This entry holds the electron–phonon coupling constant, elastic constant C12, maximum zone-centre phonon frequency without LO shift and Young's modulus of 6 crystals with the antifluorite structure, as calculated with r2SCAN in the unnamed plane-wave code.

```
crystal  electron–phonon coupling λ  C12 (GPa)  max. phonon at Γ, no LO shift (cm⁻¹)  Young's modulus (GPa)
Ga2Au                         0.569       78.2                                   148                   51.6
Ga2Pt                         0.688      123.5                                   167                   64.7
In2Pt                         0.338       88.5                                   137                   85.7
Al2Pt                         0.432      117.2                                   297                  121.1
Ir2Sb                         0.192      164.0                                   227                  192.2
Co2P                          0.164      129.5                                   415                  312.7
```

Broadly, a higher elastic constant C12 comes with a higher Young's modulus in this table, although the pattern is not strict. The tendency does not hold for Ga2Pt and In2Pt. Although Ga2Pt has the higher elastic constant C12, 123.5 GPa compared with 88.5 GPa, its Young's modulus of 64.7 GPa is lower than the 85.7 GPa of In2Pt. Of all entries, Ir2Sb shows the highest elastic constant C12 (164.0 GPa) and Ga2Au the lowest (78.2 GPa). For Al2Pt 117.2 GPa, Ga2Pt 123.5 GPa, In2Pt 88.5 GPa, only one element changes, moving down a group, but the elastic constant C12 does not follow a single direction.